### The minimum direct gap and electron affinity of films that contain zirconium

The table lists 15 films that contain zirconium with their minimum direct gap and electron affinity. All values were calculated with PBE in GPAW.

```
crystal          crystal structure                    film  minimum direct gap (eV)  electron affinity (eV)
Zr3Se2O4(100)                    –  7 Å, Se at the surface                     0.24                     5.2
ZrGeO4(010)                   Cmmm                  10.1 Å                     0.68                     6.3
CaZrSb2(11-20)                R-3m                   4.2 Å                     0.98                     3.7
ZrCdSeC(11-20)                P3m1                   6.0 Å                     1.10                     2.5
ZrGeTe4(110)                Cmc2_1                   3.8 Å                     1.23                     3.9
Zr3S2O4(100)                     –   7 Å, S at the surface                     1.39                     5.2
Zr3Ti3S4O8(001)                  –   8 Å, S at the surface                     1.46                     5.3
ZrWN2O2(010)                    Pc                  10.2 Å                     2.13                     5.0
Zr2TiO6(010)                     –  8 Å, Ti at the surface                     2.32                     2.7
ZrTiO4(010)               P2_12_12                   5.1 Å                     2.92                     3.8
Na4ZrCO6(100)                   C2                   9.3 Å                     3.03                     1.5
Zr3Hf2O10(100)                   –  9 Å, Hf at the surface                     3.24                     2.0
ZrO2(100)                 P4_2/nmc                  16.3 Å                     3.45                     2.3
BaSrZrHfO6(100)                I-4                   5.9 Å                     3.60                     1.4
ZrHf3O8(010)                  Immm                   6.9 Å                     3.87                     3.6
```

- At the top of the range in electron affinity is ZrGeO4(010), with 6.3 eV. At the bottom is BaSrZrHfO6(100), with 1.4 eV.
- As a tendency, the minimum direct gap is smaller in crystals whose electron affinity is larger.
- Compare Zr3Ti3S4O8(001) with CaZrSb2(11-20). The electron affinity is 5.3 eV for Zr3Ti3S4O8(001) and 3.7 eV for CaZrSb2(11-20). The minimum direct gap is 1.46 eV for Zr3Ti3S4O8(001) and 0.98 eV for CaZrSb2(11-20), so it is larger for the crystal with the larger electron affinity.